Below you will find 18 crystals of two elements, each with its net spin moment per atom and mean nearest-neighbour distance as calculated in VASP with PBE.

```
crystal  structure  net moment per atom (μB)  mean nearest-neighbour distance (Å)
VSe           R-3m                      0.00                                 2.64
MnCd3       P4/mmm                      0.00                                 3.00
MnO          I-4m2                      0.00                                 2.02
VS2           Pnnm                      0.05                                 2.30
Ag3Mo        Fm-3m                      0.21                                 2.82
Ni3Sn         R-3m                      0.26                                 2.51
FePt9        P-6m2                      0.38                                 2.72
FeB           Pnma                      0.58                                 1.96
TiBr2     fluorite                      0.67                                 2.89
Gd2Zn17       R-3m                      0.74                                 2.64
FeO       P4_2/mmc                      1.05                                 1.92
Co2Cu         C2/m                      1.06                                 2.45
MnTe2         Pa-3                      1.07                                 2.75
Co2Cu        P-6m2                      1.09                                 2.46
HoB2        P6/mmm                      1.25                                 2.16
CrPb     NiAs type                      1.73                                 2.89
Fe4Pd       I4/mmm                      2.22                                 2.51
CaSm          R-3m                      3.32                                 3.83
```

There is no clear pattern linking the mean nearest-neighbour distance to the net spin moment per atom in these data.